The table below lists the Young's modulus, elastic constant C11, elastic constant C33 and Poisson's ratio of 19 crystals that contain nickel, all calculated with MACE-MPA-0 in MACE.

| crystal | structure | Young's modulus (GPa) | C11 (GPa) | C33 (GPa) | Poisson's ratio |
|---|---|---|---|---|---|
| HfAlNi6 | P4/mmm | 232 | 270.3 | 231.1 | 0.278 |
| Co7Ni2 | P-31m | 278 | 381.6 | 393.6 | 0.278 |
| Co2Ni | CdI2 type | 270 | 368.7 | 377.9 | 0.279 |
| Ni2TeO6 | P4_2/mnm | 167 | 168.1 | 283.5 | 0.281 |
| Mn2CoNi2 | I4mm | 225 | 330.3 | 259.8 | 0.299 |
| FeNi2 | CdI2 type | 220 | 308.1 | 353.6 | 0.299 |
| CoNi6Pt | P4/mmm | 261 | 309.5 | 309.7 | 0.304 |
| Fe4Ni | R-3m | 200 | 308.2 | 321.5 | 0.304 |
| GaCo4Ni3 | P4/mmm | 222 | 276.0 | 227.9 | 0.305 |
| NiAgRu6 | P-6m2 | 292 | 438.7 | 448.7 | 0.319 |
| Al7Co2Ni2Cu4 | P3m1 | 129 | 188.7 | 248.2 | 0.322 |
| NiCu3Ru2 | P-3m1 | 187 | 319.9 | 285.4 | 0.334 |
| Ni5Sn | R32 | 166 | 265.5 | 293.9 | 0.339 |
| CoNiGe4 | R-3m | 110 | 175.2 | 179.4 | 0.352 |
| Ni3Ag3Sn2 | P-6m2 | 85 | 132.3 | 162.7 | 0.359 |
| MgNi4S6 | R-3 | 76 | 144.4 | 152.9 | 0.372 |
| InNiAg | P3m1 | 66 | 166.1 | 143.8 | 0.391 |
| CoNi3PtGe | P3m1 | 126 | 308.0 | 285.0 | 0.394 |
| Ni6Pb2B | P-62m | 23 | 115.1 | 122.6 | 0.460 |

There is a general tendency for the elastic constant C11 to be higher where the elastic constant C33 is higher, with some exceptions. Ni2TeO6 and GaCo4Ni3 go against it. The elastic constant C33 of Ni2TeO6 is higher than that of GaCo4Ni3 (283.5 GPa and 227.9 GPa), but the elastic constant C11 of Ni2TeO6 is lower: 168.1 GPa compared with 276.0 GPa. NiAgRu6 has the highest elastic constant C33 in the table (448.7 GPa), and Ni6Pb2B has the lowest elastic constant C33 (122.6 GPa). Compare Ni2TeO6 (elastic constant C33 283.5 GPa, elastic constant C11 168.1 GPa) with NiCu3Ru2 (elastic constant C33 285.4 GPa, elastic constant C11 319.9 GPa): close in the first, clearly apart in the second.